# Films that contain cadmium: minimum direct gap and surface energy

We calculate the minimum direct gap and surface energy of 12 films that contain cadmium. We use LDA and run the calculations in GPAW 26.7.0. The table below shows the results.

```
crystal          crystal structure    film  minimum direct gap (eV)  surface energy (J/m²)
CdF2(110)                 fluorite  11.2 Å                      3.1                  0.748
Mg4CdO5(010)                  Immm   6.5 Å                      2.3                  0.965
Cd2TeS(11-20)                 P3m1   4.3 Å                      2.2                  0.303
CdHgTeS(11-20)                P3m1   4.3 Å                      1.8                  0.239
Cd2SeS(100)                 Pmn2_1   6.2 Å                      1.8                  0.467
CdPbTeSe(11-20)                R3m   6.4 Å                      1.8                  0.392
ZnCd2SeS2(010)                  Cm   8.0 Å                      1.7                  0.492
CdTe(10-10)               wurtzite   7.9 Å                      1.3                  0.312
Cd3Te2Se(11-20)               P3m1   8.9 Å                      1.3                  0.344
CdHgTeSe(11-20)               P3m1   6.6 Å                      1.3                  0.291
CdHgSeS(11-20)                 R3m   6.3 Å                      1.1                  0.421
CdSe(110)                rock salt   4.0 Å                      0.7                  0.514
```

At the top of the surface energy scale stands Mg4CdO5(010), with 0.965 J/m². At the bottom stands CdHgTeS(11-20), with 0.239 J/m². The minimum direct gap neither rises nor falls in any clear way with the surface energy here. The mean surface energy is 0.314 J/m² for the 6 crystals that contain tellurium and 0.601 J/m² for all others.